Using CP2K at the LDA level, we obtain the minimum direct gap, electron affinity and ionisation energy for 14 films that contain tellurium. The table below summarizes them. We take the crystal structures from relaxations carried out beforehand with PBEsol.

| crystal | crystal structure | film | minimum direct gap (eV) | electron affinity (eV) | ionisation energy (eV) |
|---|---|---|---|---|---|
| KAlTe2(101) | I4/mcm | 10.7 Å | 1.8 | 3.13 | 4.91 |
| NaSbTe2(11-20) | R-3m | 4.4 Å | 1.5 | 3.37 | 4.64 |
| CsInTe3(010) | P2_1/c | 19.9 Å | 1.0 | 3.43 | 4.38 |
| Pb5TeSe4(11-20) | R-3m | 4.4 Å | 1.4 | 3.71 | 5.06 |
| Pb5TeSeS3(11-20) | R3m | 8.6 Å | 1.1 | 3.85 | 4.90 |
| ZrGeTe4(110) | Cmc2_1 | 3.8 Å | 1.1 | 4.12 | 5.15 |
| SnTe(001) | rock salt | 15.7 Å | 0.3 | 4.16 | 4.43 |
| Pb5Te2Se3(100) | C2/m | 12.7 Å | 0.9 | 4.19 | 5.04 |
| Ge3TeSeS(010) | Cm | 7.9 Å | 0.9 | 4.21 | 4.97 |
| Ge5Te2Se2S(010) | Cm | 8.0 Å | 0.8 | 4.22 | 4.93 |
| InTlTe2(101) | I4/mcm | 5.4 Å | 0.8 | 4.24 | 5.06 |
| ZrInAgTe3(010) | P2_1/m | 8.2 Å | 0.8 | 4.51 | 5.20 |
| Pb2TeSe(110) | Pmc2_1 | 16.1 Å | 0.3 | 4.53 | 4.80 |
| InCuTe2(110) | I-42d | 6.5 Å | 0.7 | 4.72 | 4.98 |

For the electron affinity, InCuTe2(110) marks the upper end of the table at 4.72 eV, and KAlTe2(101) marks the lower end at 3.13 eV. The electron affinity and the minimum direct gap largely run against each other: where the electron affinity is larger, the minimum direct gap is usually smaller. One exception concerns InTlTe2(101) and SnTe(001): InTlTe2(101) has the larger electron affinity, 4.24 eV compared with 4.16 eV, but its minimum direct gap, 0.8 eV, is larger than the 0.3 eV of SnTe(001). ZrGeTe4(110) and SnTe(001) have nearly the same electron affinity, 4.12 eV and 4.16 eV, yet their minimum direct gap differs clearly: 1.1 eV against 0.3 eV.